Calculated maximum zone-centre phonon frequency without LO shift and volume per atom for crystals that contain oxygen

Below are 13 crystals that contain oxygen. Their maximum zone-centre phonon frequency without LO shift and volume per atom come from calculations with MACE-MPA-0, run in MACE 0.3.16.

| crystal | structure | max. phonon at Γ, no LO shift (cm⁻¹) | volume per atom (Å³) |
|---|---|---|---|
| K2TaRuO6 | Fm-3m | 809.6 | 12.668 |
| HgSiH2O4 | Pmc2_1 | 3155.7 | 9.471 |
| Zr3HfO8 | Immm | 728.8 | 13.182 |
| HfTiGeO6 | P3m1 | 580.0 | 9.849 |
| Si3Se2O4 | C2 | 1066.5 | 18.167 |
| ZrHfTi2O8 | P422 | 715.9 | 10.761 |
| Sr2Ga2HgO6 | R-3m | 706.0 | 17.156 |
| SrMgOsO4 | I4mm | 828.8 | 12.933 |
| Mg2MoSiO7 | Cm | 931.2 | 12.443 |
| GdGa3O6 | C2/m | 717.8 | 12.854 |
| Rb2Li2Br2O | I4/mmm | 403.6 | 25.332 |
| Zr3GeO8 | Pmm2 | 773.1 | 11.529 |
| W2MoO9 | P4/mmm | 818.1 | 14.355 |

The volume per atom is largest for Rb2Li2Br2O (25.332 Å³) and smallest for HgSiH2O4 (9.471 Å³). Put the maximum zone-centre phonon frequency without LO shift column next to the volume per atom column and no pattern appears. In this set there is no clear link between them. A useful pair is ZrHfTi2O8 and Sr2Ga2HgO6. Their maximum zone-centre phonon frequency without LO shift is almost equal (715.9 cm⁻¹ and 706.0 cm⁻¹), but the volume per atom is 10.761 Å³ for ZrHfTi2O8 and 17.156 Å³ for Sr2Ga2HgO6.